Here we consider 12 films that contain tin and report their surface energy, mean nearest-neighbour distance and ionisation energy, which were calculated at the LDA level with CP2K.

| crystal | crystal structure | film | surface energy (J/m²) | mean nearest-neighbour distance (Å) | ionisation energy (eV) |
|---|---|---|---|---|---|
| PbSnS2(110) | P4/mmm | 11.8 Å | 0.3 | 2.600 | 4.5 |
| CdSnTe2(11-20) | R-3m | 4.4 Å | 0.3 | 2.809 | 5.1 |
| SnPb4Se5(010) | R-3m | 4.3 Å | 0.3 | 2.755 | 4.9 |
| Sn3Te2Se(010) | C2/m | 13.1 Å | 0.4 | 2.862 | 4.7 |
| SnPbTeSe(11-20) | R3m | 8.8 Å | 0.4 | 2.816 | 4.8 |
| SnPb2S3(010) | Immm | 8.8 Å | 0.4 | 2.791 | 4.3 |
| Sn2SeS(100) | Pmn2_1 | 4.1 Å | 0.4 | 2.636 | 5.0 |
| TiSnS4(110) | Imma | 10.0 Å | 0.4 | 2.357 | 6.2 |
| TiSnO4(010) | Cmmm | 13.3 Å | 1.0 | 1.938 | 7.6 |
| MgSnN2(11-20) | R3m | 3.4 Å | 1.4 | 1.928 | 5.6 |
| CaSnO3(10-11) | R-3 | 9.1 Å | 1.6 | 2.036 | 5.2 |
| Si5SnC6(10-10) | P31m | 14.3 Å | 2.8 | 1.851 | 5.9 |

Among these crystals, TiSnO4(010) has the highest ionisation energy, at 7.6 eV, while SnPb2S3(010) has the lowest, at 4.3 eV. On the whole, the mean nearest-neighbour distance is smaller where the ionisation energy is higher, although the trend is not strict. An example of an exception is provided by CdSnTe2(11-20) and PbSnS2(110). The ionisation energy is higher for CdSnTe2(11-20) (5.1 eV) than for PbSnS2(110) (4.5 eV), but the mean nearest-neighbour distance is larger for CdSnTe2(11-20), at 2.809 Å against 2.600 Å. The mean ionisation energy is 4.6 eV among the 4 crystals that contain lead and 5.7 eV among the remaining ones.